Table of crystals of space group I-42d that contain selenium with density and lattice parameter a

Here we collect density and lattice parameter a of 15 crystals of space group I-42d that contain selenium, each value calculated with PET-OMat-S using UPET.

| crystal | density (g/cm³) | a (Å) |
|---|---|---|
| Zn2SeS | 4.595 | 5.594 |
| AlCuSe2 | 4.654 | 5.646 |
| GaCuSe2 | 5.345 | 5.676 |
| Mg2SeS | 2.655 | 5.850 |
| InCuSe2 | 5.505 | 5.864 |
| TlCuSe2 | 6.655 | 5.974 |
| AlAgSe2 | 4.809 | 6.037 |
| GaAgSe2 | 5.400 | 6.059 |
| SiSe2 | 3.701 | 6.064 |
| MgCdSe2 | 4.314 | 6.091 |
| MgHgSe2 | 5.522 | 6.109 |
| InAgSe2 | 5.453 | 6.213 |
| Mg2TeSe | 3.472 | 6.257 |
| NaInSe2 | 3.867 | 6.734 |
| KInSe2 | 3.739 | 7.566 |

KInSe2 has the largest lattice parameter a in the table, at 7.566 Å, and Zn2SeS the smallest, at 5.594 Å. In this table the density and the lattice parameter a show no clear relation. The lattice parameter a climbs steadily down the group: AlCuSe2 5.646 Å, GaCuSe2 5.676 Å, InCuSe2 5.864 Å, TlCuSe2 5.974 Å. Only one element differs between neighbours.